Using AM05 in VASP, we calculate the band gap and lattice parameter a for each of 9 crystals of space group I-4. The table shows the values.

| crystal | band gap (eV) | a (Å) |
|---|---|---|
| Hf2SiGeO8 | 4.390 | 4.790 |
| YV2AlO8 | 2.018 | 4.793 |
| YV2GaO8 | 1.814 | 4.825 |
| Ga2CdO4 | 1.879 | 4.921 |
| YV2InO8 | 1.964 | 4.969 |
| SiGeO4 | 4.630 | 5.037 |
| ZnAgSbO4 | 0.239 | 5.168 |
| Ga4Ge2SeS | 0.505 | 5.656 |
| ZnCu2GeTe4 | 0.000 | 5.994 |

As a tendency, the table pairs a larger lattice parameter a with a smaller band gap. SiGeO4 and YV2GaO8 go against this tendency. The lattice parameter a of SiGeO4 is larger (5.037 Å against 4.825 Å), yet its band gap is larger (4.630 eV against 1.814 eV). Going down the group in the series YV2AlO8 2.018 eV, YV2GaO8 1.814 eV, YV2InO8 1.964 eV, the band gap changes direction along the way. We find nearly the same lattice parameter a for Hf2SiGeO8 and YV2GaO8, 4.790 Å and 4.825 Å, while their values of band gap, 4.390 eV and 1.814 eV, differ clearly. ZnCu2GeTe4 gives the smallest band gap we find in this table, 0.000 eV, while SiGeO4 gives the largest band gap, 4.630 eV.